**A table of densities of states near the Fermi level for crystals that contain antimony**

Here are the densities of states near the Fermi level I calculated for 16 crystals that contain antimony, using LDA as implemented in CP2K. Before these calculations, the structures were relaxed with PBE. Unlike the other columns, the mean atomic mass was not calculated but simply taken from the formula.

| crystal | structure | mean atomic mass (u) | DOS within 0.2 eV of the Fermi level (states/eV per atom) |
|---|---|---|---|
| CrAlCoSb | P2_1 | 65 | 1.28 |
| Mn3Ni3SbP2 | P-6 | 58 | 0.82 |
| Ti6GaBSb | P-6 | 54 | 0.70 |
| TiMnSbAs | P3m1 | 75 | 0.69 |
| CrAlCuSb | P2_1 | 66 | 0.60 |
| Ca2SnPb3Sb2 | P-4m2 | 133 | 0.56 |
| Mn2BiSb | P-6m2 | 110 | 0.52 |
| Ca2VSbO6 | I4/m | 35 | 0.49 |
| In2SbAs3 | P-6m2 | 96 | 0.48 |
| In2Ni3Sb2 | Cm | 93 | 0.47 |
| Ti4InSbC2 | P-6m2 | 57 | 0.45 |
| Cu2BiSb | P-6m2 | 114 | 0.42 |
| InNi2Sb | Pmn2_1 | 88 | 0.40 |
| Ca3Al2GaSb | Imm2 | 52 | 0.37 |
| Ga4Sb3N | Amm2 | 82 | 0.31 |
| Mn2SbAsO6 | R3m | 40 | 0.15 |

The density of states near the Fermi level ranges from 0.15 states/eV per atom for Mn2SbAsO6 up to 1.28 states/eV per atom for CrAlCoSb. I looked for a link between the density of states near the Fermi level and the mean atomic mass, but within this table there is none that stands out. The mean density of states near the Fermi level is 0.75 states/eV per atom for the 3 crystals that contain aluminium and 0.50 states/eV per atom for all the others.